**A table of density of states near the Fermi level and work function for films with (111) faces**

We report the density of states near the Fermi level and work function of 7 films with (111) faces, calculated at the LDA level with CP2K 2026.2. All structures had been relaxed with PBE before these calculations.

| crystal | crystal structure | film | DOS within 0.2 eV of the Fermi level (states/eV per atom) | work function (eV) |
|---|---|---|---|---|
| MnNi3(111) | Cu3Au type | 8.2 Å | 1.1 | 4.850 |
| NiSi2(111) | fluorite | 15.7 Å | 0.3 | 4.681 |
| TiH2(111) | fluorite | 17.9 Å | 0.7 | 4.626 |
| Fe4Ag(111) | – | 8 Å, Ag at the surface | 0.7 | 4.555 |
| Fe3Ge(111) | Cu3Au type | 10.5 Å | 0.7 | 4.528 |
| MnZn3(111) | Cu3Au type | 8.8 Å | 0.5 | 4.526 |
| Fe(111) | – | 8 Å, Fe at the surface | 0.9 | 3.485 |

The density of states near the Fermi level is highest for MnNi3(111) (1.1 states/eV per atom) and lowest for NiSi2(111) (0.3 states/eV per atom). We find no clear connection between the density of states near the Fermi level and the work function in this set.